## Crystals of space group P-1, calculated volume per atom and density

We ran PBE calculations in VASP for 10 crystals of space group P-1 and report their volume per atom and density in the following table. Unlike the other columns, the mean atomic mass is simply worked out from the formula.

| crystal | volume per atom (Å³) | mean atomic mass (u) | density (g/cm³) |
|---|---|---|---|
| Be2H | 6.98 | 6.3 | 1.5 |
| NaH | 14.14 | 12.0 | 1.4 |
| MoH4 | 9.15 | 20.0 | 3.6 |
| KF | 17.31 | 29.0 | 2.8 |
| HfSi3O2 | 14.19 | 49.1 | 5.7 |
| As | 29.73 | 74.9 | 4.2 |
| Cd2S | 22.67 | 85.6 | 6.3 |
| Cd | 23.17 | 112.4 | 8.1 |
| Te | 33.24 | 127.6 | 6.4 |
| Pb | 32.22 | 207.2 | 10.7 |

Of all entries, Te has the largest volume per atom (33.24 Å³), while Be2H has the smallest (6.98 Å³). The volume per atom and the mean atomic mass broadly follow each other in this table: where one is larger, the other is mostly higher. An example that does not fit is NaH, whose volume per atom (14.14 Å³) is larger than that of MoH4 (9.15 Å³), although its mean atomic mass (12.0 u) is lower than that of MoH4 (20.0 u).